# Calculated electron affinity, minimum direct gap and ionisation energy of films with (11-20) faces

Below we give the electron affinity, minimum direct gap and ionisation energy for 7 films with (11-20) faces, as calculated with HISS+SOC in the unnamed code. A preceding relaxation with HSE06 provides the crystal structures used here.

| crystal | crystal structure | film | electron affinity (eV) | minimum direct gap (eV) | ionisation energy (eV) |
|---|---|---|---|---|---|
| ScInSe2(11-20) | R3m | 5.7 Å | 3.5 | 1.93 | 5.26 |
| GaCdSbSe(11-20) | R3m | 19.4 Å | 3.9 | 1.47 | 5.33 |
| Hf2CN4(11-20) | P-3m1 | 3.5 Å | 2.7 | 3.13 | 5.77 |
| Zn4CdTeSe4(11-20) | R3m | 8.2 Å | 3.5 | 2.65 | 6.14 |
| InBiO3(11-20) | R3c | 11.7 Å | 3.3 | 3.98 | 7.25 |
| CdSnO3(11-20) | R3c | 5.5 Å | 4.4 | 3.23 | 7.64 |
| BaNiF6(11-20) | R-3m | 7.3 Å | 6.4 | 5.12 | 11.55 |

A larger minimum direct gap mostly goes with a higher ionisation energy in this set. ScInSe2(11-20) and GaCdSbSe(11-20) illustrate a departure: the minimum direct gap is 1.93 eV for ScInSe2(11-20) and 1.47 eV for GaCdSbSe(11-20), but the ionisation energy of ScInSe2(11-20) (5.26 eV) is lower than that of GaCdSbSe(11-20) (5.33 eV). For the 3 entries that contain selenium, the average minimum direct gap comes to 2.02 eV, while the remaining entries average 3.87 eV.